The following table contains calculated values of the Fermi velocity and density of states near the Fermi level for 10 crystals that contain iridium. The calculations were carried out in VASP 6.6.1 with r2SCAN. The crystal structures had been relaxed with PBE before these calculations. The mean atomic mass in the table is not a result of the calculations but follows from the formula.

\begin{tabular}{lrrrr}
\hline
crystal & structure & mean Fermi velocity (×10⁵ m/s) & mean atomic mass (u) & DOS within 0.2 eV of the Fermi level (states/eV per atom) \\
\hline
Pt3Ir & P4/mmm & 3.32 & 194.37 & 1.595 \\
PtIr & C2/m & 4.00 & 193.65 & 1.230 \\
Rh2Ir & CdI2 type & 5.40 & 132.68 & 1.175 \\
NiIrRu & P3m1 & 4.23 & 117.33 & 1.150 \\
NiIrSi & half-Heusler & 3.52 & 93.00 & 0.838 \\
Cu2Ir & CdI2 type & 4.20 & 106.44 & 0.702 \\
IrMo & Pmma & 5.62 & 144.09 & 0.658 \\
IrW & Pmma & 5.61 & 188.03 & 0.599 \\
TaIr3 & Cu3Au type & 6.43 & 189.40 & 0.321 \\
Ir2P & antifluorite & 10.82 & 138.47 & 0.273 \\
\hline
\end{tabular}

A higher density of states near the Fermi level tends to go with a lower Fermi velocity in this table. An exception is found in Rh2Ir and NiIrSi: Rh2Ir has the higher density of states near the Fermi level of the two (1.175 states/eV per atom against 0.838 states/eV per atom), yet its Fermi velocity is higher than that of NiIrSi (5.40 ×10⁵ m/s against 3.52 ×10⁵ m/s). Of the crystals listed, Ir2P has the highest Fermi velocity, at 10.82 ×10⁵ m/s, and Pt3Ir the lowest, at 3.32 ×10⁵ m/s.